**Crystals of space group Pm-3m: minimum direct gap and volume per atom**

SCAN calculations in VASP supplied the minimum direct gap and volume per atom of the 9 crystals of space group Pm-3m in the following table.

| crystal | minimum direct gap (eV) | volume per atom (Å³) |
|---|---|---|
| Ba4Te3S | 2.1 | 41.39 |
| Sr4Te3S | 2.3 | 35.35 |
| Ca4Te3S | 2.1 | 30.22 |
| Ca3SbCl3 | 2.2 | 29.87 |
| Ca3PCl3 | 2.2 | 26.01 |
| Na4Br3Cl | 5.2 | 24.60 |
| Ca3SiO | 0.2 | 20.70 |
| ScIn3N4 | 1.1 | 12.32 |
| Mg3ZnO4 | 4.3 | 9.32 |

No crystal in the table exceeds Na4Br3Cl in minimum direct gap (5.2 eV), and none falls below Ca3SiO (0.2 eV). Whether the minimum direct gap is high or low tells little about the volume per atom of these crystals. For the 4 crystals that contain calcium, the mean minimum direct gap comes to 1.7 eV. The remaining crystals average 3.0 eV.